Effective hole mass and band gap of crystals that contain zirconium

The table holds calculated effective hole mass and band gap. It covers 11 crystals that contain zirconium. The calculations used r2SCAN+D3(BJ) in the unnamed code.

```
crystal       structure  hole mass (mₑ)  band gap (eV)
ZrGeO4         I4_1/amd           2.551           5.16
ZrHfSiGeO8          I-4           1.519           4.93
Zr2SiGeO8           I-4           1.546           4.73
KZr2BiO6           C2/m           0.726           3.35
ZrHf2GeO8           R3m           1.104           2.83
ZrTiZn2O6          C2/m           0.922           2.66
SrZrAl2O6        P4/mmm           0.815           2.15
Zr2Hf3SeS9           Cm           0.746           1.06
ZrHfSn4Se4S8         Cm           0.355           0.91
ZrTiSe3S3            Pm           0.516           0.75
Zr2Se3S              Cm           0.351           0.73
```

The band gap ranges from 0.73 eV for Zr2Se3S to 5.16 eV for ZrGeO4. There is a positive tendency. Where the band gap is larger, the effective hole mass is mostly larger too. Compare KZr2BiO6 and ZrTiZn2O6. The band gap of KZr2BiO6 is larger: 3.35 eV against 2.66 eV. But its effective hole mass is smaller: 0.726 mₑ against 0.922 mₑ. Crystals that contain sulfur: 4 entries, mean band gap 0.86 eV. All others: mean band gap 3.69 eV.